**Computed values of density of states near the Fermi level and maximum atomic spin moment for crystals that contain platinum**

The table below lists the density of states near the Fermi level and maximum atomic spin moment of 10 crystals that contain platinum, calculated with RPBE in GPAW 26.7.0. All calculations start from geometries relaxed with PBE. The column for mean atomic mass requires no calculation of the kind described above. It is determined by the formula.

```
crystal      structure  DOS within 0.2 eV of the Fermi level (states/eV per atom)  max. spin moment of an atom (μB)  mean atomic mass (u)
CoCu2Pt           Cmmm                                                      1.059                             1.846                    95
Fe3Pt       Cu3Au type                                                      1.091                             2.748                    91
Fe4Co3Pt        P4/mmm                                                      0.848                             2.837                    74
Fe5Co3Pt2         R-3m                                                      1.143                             2.892                    85
Fe4PdPt3          Cmmm                                                      0.656                             2.952                   114
Fe2PtRu         P4/mmm                                                      1.545                             2.963                   102
Fe2Co3Pt3        P-4m2                                                      0.785                             3.007                   109
Fe2NiPt3          P2/m                                                      0.938                             3.008                   126
MnFePt2          I-4m2                                                      0.735                             3.516                   125
MnCoPd3Pt3       P-4m2                                                      1.096                             3.781                   127
```

The maximum atomic spin moment ranges from 1.846 μB for CoCu2Pt to 3.781 μB for MnCoPd3Pt3. Crystals with a larger maximum atomic spin moment tend to have a higher mean atomic mass as well. Fe4Co3Pt and CoCu2Pt run against this tendency. Fe4Co3Pt has the larger maximum atomic spin moment of the two (2.837 μB against 1.846 μB), yet its mean atomic mass is lower (74 u against 95 u). Fe2PtRu and Fe2NiPt3 have nearly the same maximum atomic spin moment (2.963 μB and 3.008 μB) but clearly different values of the mean atomic mass (102 u and 126 u).